Calculated formation energy, density and volume per atom of crystals that contain indium

Here we collect the formation energy, density and volume per atom of 17 crystals that contain indium. The values come from calculations with MACE-MPA-0, run in MACE.

```
crystal           structure  formation energy (eV/atom)  density (g/cm³)  volume per atom (Å³)
ScAl2InN4              Imma                     -0.9580            5.396                10.377
Sc4InN5                C2/m                     -1.5096            5.164                11.727
LiInSnO4             Pmc2_1                     -1.7162            5.972                12.093
ScAlGa2In4O12            P1                     -2.1324            5.670                12.633
Li2GaInO4             P-3m1                     -1.7868            4.310                12.637
GaInN2                  R3m                     -0.1688            6.371                13.850
InCuO2                  R3m                     -1.0154            6.117                14.276
Sc3InSe2O4             Amm2                     -2.4934            5.115                15.309
In3Cu5O4               C2/m                     -0.5092            6.004                16.736
InCoCuAg               P3m1                      0.1908            8.297                17.270
In2Fe                  Fmmm                      0.0956            8.195                19.282
In3AsN2              Cmc2_1                      0.0086            6.371                19.434
TiIn                   R-3m                     -0.0051            6.792                19.887
In2Pt          antifluorite                     -0.4984           10.377                22.654
Al2GaInSe6               R3                     -0.5889            5.172                22.872
GaInAg2S4              Ama2                     -0.4022            4.596                23.869
In4SbAs3              I-42m                     -0.2032            5.350                31.261
```

The lowest density belongs to Li2GaInO4 (4.310 g/cm³). The highest belongs to In2Pt (10.377 g/cm³). Crystals with a higher density mostly have a higher formation energy as well. LiInSnO4 and GaInAg2S4 go against this trend. LiInSnO4 has the higher density of the two, 5.972 g/cm³ against 4.596 g/cm³. Yet its formation energy is lower: -1.7162 eV/atom against -0.4022 eV/atom. InCuO2 likewise goes against the tendency when set beside In4SbAs3. Its density of 6.117 g/cm³ exceeds the 5.350 g/cm³ of In4SbAs3. However, the formation energy of InCuO2 is lower: -1.0154 eV/atom, against -0.2032 eV/atom for In4SbAs3. The mean density is 5.224 g/cm³ for the 5 crystals that contain gallium. It is 6.596 g/cm³ for the remaining ones.